**Oxygen vacancies, with calculated defect formation energy and gap between filled and empty levels**

Listed below are 13 oxygen vacancies together with their defect formation energy and gap between filled and empty levels. The values come from PBE calculations performed in Quantum ESPRESSO 7.5.

| crystal | crystal structure | defect | defect formation energy (eV) | gap between filled and empty levels (eV) |
|---|---|---|---|---|
| V2O5 | Pnma | O vacancy (site 1 of 4), cell of 27 atoms | 2.1 | 0.00 |
| ScNbO4 | Cmc2_1 | O vacancy (next to 1 Nb), cell of 23 atoms | 5.1 | 0.04 |
| ZrHf2TiO8 | Cmm2 | O vacancy (site 4 of 4), cell of 23 atoms | 6.2 | 0.08 |
| HfTi3O8 | Pm | O vacancy (site 2 of 8), cell of 23 atoms | 6.2 | 0.12 |
| TiO2 | Pnma | O vacancy (3-fold site), cell of 23 atoms | 5.1 | 0.21 |
| LaTaO4 | P2_1/c | O vacancy (site 3 of 4), cell of 23 atoms | 6.3 | 0.29 |
| Zn3CdO4 | P3m1 | O vacancy (site 1 of 4), cell of 31 atoms | 3.8 | 0.46 |
| GeO2 | Pa-3 | O vacancy, cell of 23 atoms | 3.8 | 1.03 |
| ZnO | rock salt | O vacancy, cell of 31 atoms | 3.9 | 1.21 |
| MgZn2O3 | Cmc2_1 | O vacancy (site 3 of 3), cell of 23 atoms | 4.6 | 1.46 |
| AlGaO3 | Cm | O vacancy (site 2 of 6), cell of 29 atoms | 6.2 | 2.06 |
| Mg2TiGeO6 | R3 | O vacancy (site 1 of 2), cell of 39 atoms | 4.3 | 2.23 |
| CsAlO2 | Fd-3m | O vacancy, cell of 31 atoms | 6.1 | 2.95 |

The gap between filled and empty levels is largest for the O vacancy in CsAlO2 and smallest for the O vacancy in V2O5, with values of 2.95 eV and 0.00 eV respectively. Within this table, knowing the gap between filled and empty levels of a crystal gives little indication of its defect formation energy.